# Table: change in volume per atom and density of states near the Fermi level of point defects in crystals that contain cobalt

This table holds change in volume per atom and density of states near the Fermi level of 7 point defects in crystals that contain cobalt, each computed with MS2 using VASP.

| crystal | crystal structure | defect | change in volume (%) | DOS within 0.4 eV of the Fermi level (states/eV per atom) |
|---|---|---|---|---|
| TiCo2 | cubic Laves | 25% Sc | 2.5 | 1.264 |
| Fe2CoNi | P4/mmm | 25% Li | 0.5 | 0.714 |
| FeCoNiPd | Pmmm | 25% Ag | 4.0 | 0.602 |
| CoNi3Si8 | Pmmm | Cu-doped, cell of 24 atoms | 1.6 | 0.225 |
| TaNbCo6 | P4/mmm | W-doped, cell of 32 atoms | −0.4 | 0.633 |
| Fe3Co4Ni5 | Pmm2 | 25% Au | 5.4 | 0.569 |
| CoNi2Si6 | P-3m1 | 25% Fe | −0.2 | 0.256 |

Knowing the density of states near the Fermi level of a crystal here says little about its change in volume per atom. Mean change in volume per atom: 3.3 % for the 3 crystals that contain iron, 0.9 % for the rest. The change in volume per atom ranges from −0.4 % for W-doped TaNbCo6 to 5.4 % for Fe3Co4Ni5 with 25% Au.